The values in this table come from MACE-MPA-0 calculations in MACE and cover the minimum optical phonon frequency, Debye temperature and density of 11 crystals of space group Pnma.

| crystal | min. optical phonon at Γ (cm⁻¹) | elastic Debye temperature (K) | density (g/cm³) |
|---|---|---|---|
| Fe3C2 | 50 | 600.30 | 7.92 |
| Co2NiB | 118 | 529.79 | 8.28 |
| LiMgP | 107 | 515.85 | 2.14 |
| Y2ZrO5 | 67 | 451.03 | 4.89 |
| Co2PdB | 61 | 411.22 | 9.23 |
| Ba2CdO3 | 44 | 272.24 | 6.33 |
| CuPSe | 35 | 238.72 | 4.88 |
| CuBiO2 | 16 | 198.59 | 8.41 |
| MnAsS | 39 | 182.23 | 4.31 |
| CuBiTe2 | 18 | 143.73 | 7.17 |
| TlSbS3 | 20 | 141.17 | 5.52 |

A higher Debye temperature tends to go with a higher minimum optical phonon frequency in this table. Fe3C2 departs from this tendency: its Debye temperature is higher than that of LiMgP (600.30 K against 515.85 K), yet its minimum optical phonon frequency is lower (50 cm⁻¹ against 107 cm⁻¹). The 3 crystals that contain copper have a mean minimum optical phonon frequency of 23 cm⁻¹, the others a mean of 63 cm⁻¹. The highest minimum optical phonon frequency belongs to Co2NiB (118 cm⁻¹), the lowest to CuBiO2 (16 cm⁻¹).